Substitution energy and distance to the site's neighbours computed for gallium-doped crystals

Below are substitution energy and distance to the site's neighbours of 7 gallium-doped crystals. All values were calculated with PET-OMat-S using UPET 0.3.1.

\begin{tabular}{lrrrr}
\hline
crystal & crystal structure & defect & substitution energy (eV) & mean distance to neighbours (Å) \\
\hline
Al5Cu2 & P-1 & Ga-doped, cell of 35 atoms & 0.186 & 2.7561 \\
InSb & wurtzite & Ga-doped, cell of 36 atoms & 0.034 & 2.7381 \\
CdHg2Te3 & C2 & Ga-doped, cell of 24 atoms & -0.025 & 2.6768 \\
SiGe & I-4m2 & Ga-doped, cell of 30 atoms & 0.196 & 2.4437 \\
Si14GePb & P-42m & Ga-doped, cell of 32 atoms & 0.228 & 2.4200 \\
ZnAlPS & R3m & Ga-doped, cell of 64 atoms & 0.725 & 2.3661 \\
Si4SnC5 & R3m & Ga-doped, cell of 40 atoms & 1.887 & 2.0244 \\
\hline
\end{tabular}

Where the distance to the site's neighbours is larger, the substitution energy is usually lower. Compare Ga-doped Al5Cu2 with Ga-doped CdHg2Te3: distance to the site's neighbours 2.7561 Å and 2.6768 Å, substitution energy 0.186 eV and −0.025 eV. Here the larger distance to the site's neighbours comes with the higher substitution energy. The substitution energy ranges from −0.025 eV for Ga-doped CdHg2Te3 to 1.887 eV for Ga-doped Si4SnC5. The defects carry no charge. Each energy assumes atoms are exchanged with the pure elements.